**Computed mean nearest-neighbour distance and density for crystals of space group R3m**

We collect here the mean nearest-neighbour distance and density of 18 crystals of space group R3m. MACE-MPA-0 calculations in MACE 0.3.16 provide every value.

```
crystal      mean nearest-neighbour distance (Å)  density (g/cm³)
AlIn4Sb3P2                                  2.67            4.964
Zr2HfTiSe8                                  2.69            6.669
AlCdAuO4                                    2.03            7.384
HfTi4Cr2N7                                  2.11            6.989
In2CO                                       2.19            6.338
Si3SnO8                                     1.64            2.318
Cu2Ag3AuSn2                                 2.84           10.269
HfTiCN                                      2.20            9.523
Mg5Zn3S8                                    2.58            3.406
Mg3HgTe4                                    2.82            4.625
ZrHfCN                                      2.29           10.008
In2Cd3O6                                    2.19            6.405
ZrVSiC                                      2.26            5.483
Si2Ge2C                                     2.13            4.108
MgScGaO4                                    1.99            4.149
BaCO3                                       1.60            4.066
ScInS2                                      2.74            4.063
InAlN2                                      1.96            5.389
```

Cu2Ag3AuSn2 has the highest density in the table, 10.269 g/cm³, and Si3SnO8 the lowest, 2.318 g/cm³. The density and the mean nearest-neighbour distance show no clear relation in this table. The density hardly separates Si2Ge2C from BaCO3, at 4.108 g/cm³ and 4.066 g/cm³, while the mean nearest-neighbour distance does, at 2.13 Å and 1.60 Å.